For 13 crystals of space group Fmmm we have calculated the density, formation energy and mean nearest-neighbour distance with HSE06, using the unnamed code, and the results are collected in the following table. One column stands apart: the mean atomic mass is fixed by the formula and is not a result of the calculations.

| crystal | density (g/cm³) | formation energy (eV/atom) | mean nearest-neighbour distance (Å) | mean atomic mass (u) |
|---|---|---|---|---|
| Mn3CuO4 | 5.4 | −1.32 | 1.9341 | 36.54 |
| Ni3CuO4 | 6.3 | −1.00 | 1.8736 | 37.95 |
| NiCu3O4 | 6.2 | −0.84 | 1.8943 | 39.17 |
| TiMoSi | 6.5 | −0.58 | 2.5324 | 57.30 |
| ZrMoSi | 7.4 | −0.54 | 2.6095 | 71.75 |
| NbMoSi | 7.9 | −0.48 | 2.5610 | 72.31 |
| ZrTaSi | 9.6 | −0.77 | 2.6702 | 100.09 |
| TaNbSi | 10.4 | −0.69 | 2.5987 | 100.65 |
| HfMoSi | 10.4 | −0.49 | 2.6085 | 100.84 |
| TaMoSi | 11.2 | −0.45 | 2.5567 | 101.66 |
| In3Ru2Pb | 9.8 | −0.03 | 2.7506 | 125.63 |
| HfTaSi | 12.5 | −0.73 | 2.6569 | 129.17 |
| InRu2Pb3 | 11.3 | 0.28 | 2.8163 | 156.43 |

The mean nearest-neighbour distance spans a range from 1.8736 Å for Ni3CuO4 up to 2.8163 Å for InRu2Pb3. On the whole, the mean atomic mass is higher where the mean nearest-neighbour distance is larger. This is a tendency, not a strict law.

Exceptions exist, and ZrMoSi and TaMoSi provide one. Although ZrMoSi has the larger mean nearest-neighbour distance of the two, 2.6095 Å against 2.5567 Å, its mean atomic mass of 71.75 u is lower than that of TaMoSi, 101.66 u. ZrTaSi and HfMoSi also do not follow the tendency. With 2.6702 Å, the mean nearest-neighbour distance of ZrTaSi is larger than the 2.6085 Å of HfMoSi, while the mean atomic mass of ZrTaSi, 100.09 u, is lower than that of HfMoSi, 100.84 u. Consider the series TiMoSi 2.5324 Å, ZrMoSi 2.6095 Å, HfMoSi 2.6085 Å. One element is replaced by the next one down its group, but the mean nearest-neighbour distance does not change in one direction throughout.